**Calculated mean nearest-neighbour distance, shear modulus and formation energy of crystals of space group P4/mmm**

You'll find 8 crystals of space group P4/mmm listed below together with their mean nearest-neighbour distance, shear modulus and formation energy, each calculated with PET-OMat-S using UPET.

| crystal | mean nearest-neighbour distance (Å) | shear modulus (GPa) | formation energy (eV/atom) |
|---|---|---|---|
| Al6AuSn | 2.87 | 14 | 0.0104 |
| Al6CuPt | 2.74 | 18 | -0.2875 |
| Hf2AlCu | 2.84 | 45 | -0.2341 |
| CoNiSi4 | 2.32 | 50 | -0.4308 |
| Mn2CoPd | 2.56 | 65 | -0.1008 |
| MnFeCoNi5 | 2.49 | 78 | -0.0162 |
| Mn4Co3Ni | 2.48 | 83 | -0.0617 |
| CoNi9Pt2 | 2.51 | 90 | -0.0432 |

On the whole, crystals with a larger mean nearest-neighbour distance have a lower shear modulus, though not without exceptions. CoNi9Pt2 has a larger mean nearest-neighbour distance than CoNiSi4 (2.51 Å against 2.32 Å), but its shear modulus, 90 GPa, is higher than that of CoNiSi4, 50 GPa.